The volume per atom, net spin moment per atom and formation energy in this table came from PBE calculations run in VASP, one for each of the 12 crystals that contain gallium.

| crystal | volume per atom (Å³) | net moment per atom (μB) | formation energy (eV/atom) |
|---|---|---|---|
| Mn4CrGa5Co10 (R-3m) | 11.69 | 1.0 | -0.20 |
| MnGaNiSn (F-43m) | 16.28 | 1.0 | 0.15 |
| Y3Ga3Fe8Sn (P6_3mc) | 16.16 | 0.9 | -0.28 |
| TaGa3Co12 (P4/mmm) | 11.70 | 0.8 | -0.10 |
| ScMn3Ga7 (C2) | 16.09 | 0.4 | -0.09 |
| Lu4Cr3Ga16 (P4/mmm) | 18.17 | 0.3 | -0.31 |
| V6Al8Ga8Pt7 (Fm-3m) | 15.61 | 0.3 | -0.48 |
| LaGaIn3Co (Cmcm) | 22.48 | 0.0 | -0.30 |
| SrCr2Ga2 (F222) | 22.65 | 0.0 | 0.20 |
| Y4Ga5Ni9 (R-3m) | 15.35 | 0.0 | -0.57 |
| Ga2CoTe4 (P-42m) | 30.29 | 0.0 | -0.18 |
| Mn2GaAu (P4/mmm) | 15.35 | 0.0 | -0.05 |

Looking down the formation energy column, SrCr2Ga2 came out on top with 0.20 eV/atom, while Y4Ga5Ni9 was at the other end with -0.57 eV/atom. Knowing the volume per atom of a crystal in this set told us little about its formation energy. Averaged over the 4 crystals that contain manganese, the formation energy came to -0.05 eV/atom, and over the rest to -0.25 eV/atom. The volume per atom alone did not settle the formation energy. LaGaIn3Co at 22.48 Å³ and SrCr2Ga2 at 22.65 Å³ were close in volume per atom, yet their formation energies were -0.30 eV/atom and 0.20 eV/atom.